We calculated the mean nearest-neighbour distance and electron affinity of 11 sheets that contain antimony with optB88-vdW, using CP2K 2026.2, and list them in the table.

```
crystal                       form  mean nearest-neighbour distance (Å)  electron affinity (eV)
BiSb3S6               single layer                               2.6800                   5.575
Sb2S3                 single layer                               2.7599                   5.563
BiSb3Se6              single layer                               2.8556                   5.248
Sb2Se3     turned 180°, Se over Se                               2.8806                   5.131
Bi2Sb4Se9             single layer                               2.8807                   5.089
BiSb5Se9              single layer                               2.8822                   5.080
BiSbBr6                   3 layers                               2.8832                   4.732
Bi5SbSe9              single layer                               2.9126                   5.165
SbAsTe2Se             single layer                               2.9405                   4.435
BiSb3Te6              single layer                               3.0755                   4.515
Sb2Te3                single layer                               3.0939                   3.655
```

At 3.0939 Å, the mean nearest-neighbour distance of Sb2Te3 is the largest in the table. At the other end stands BiSb3S6, whose mean nearest-neighbour distance of 2.6800 Å is the smallest. Crystals with a larger mean nearest-neighbour distance tend to have a smaller electron affinity. Not every pair fits, however. Compared with Bi2Sb4Se9, Bi5SbSe9 has the larger mean nearest-neighbour distance, 2.9126 Å against 2.8807 Å, and still its electron affinity of 5.165 eV is larger than the 5.089 eV of Bi2Sb4Se9.